## Results for films with (111) faces: surface energy and mean nearest-neighbour distance

The table lists surface energy and mean nearest-neighbour distance for 12 films with (111) faces, all calculated with SevenNet-0 in SevenNet 0.13.0.

```
crystal     crystal structure    film  surface energy (J/m²)  mean nearest-neighbour distance (Å)
CrAu3(111)         Cu3Au type   7.0 Å                  0.746                                 2.88
La3In(111)         Cu3Au type   5.9 Å                  0.412                                 3.33
Co3W(111)          Cu3Au type   4.1 Å                  2.462                                 2.49
AlPt3(111)         Cu3Au type   4.5 Å                  1.378                                 2.60
VZn3(111)          Cu3Au type   6.5 Å                  1.175                                 2.67
Cu(111)                   fcc  10.5 Å                  1.301                                 2.55
Mg3Pd(111)         Cu3Au type   4.8 Å                  0.817                                 2.89
Ru(111)                   fcc   6.5 Å                  2.648                                 2.58
LaPd3(111)         Cu3Au type   9.8 Å                  0.921                                 2.89
FePd3(111)         Cu3Au type   8.8 Å                  1.153                                 2.54
NiPt3(111)         Cu3Au type   6.7 Å                  1.746                                 2.66
MgCd3(111)         Cu3Au type   7.7 Å                  0.411                                 3.14
```

A tendency showed between mean nearest-neighbour distance and surface energy: as one rose, the other mostly fell. Against this tendency, NiPt3(111) had a larger mean nearest-neighbour distance than FePd3(111) (2.66 Å and 2.54 Å) but a higher surface energy (1.746 J/m² and 1.153 J/m²). A similar mean nearest-neighbour distance (2.60 Å for AlPt3(111), 2.58 Å for Ru(111)) did not mean a similar surface energy, which came out as 1.378 J/m² and 2.648 J/m². The surface energy ranged from 0.411 J/m² for MgCd3(111) to 2.648 J/m² for Ru(111).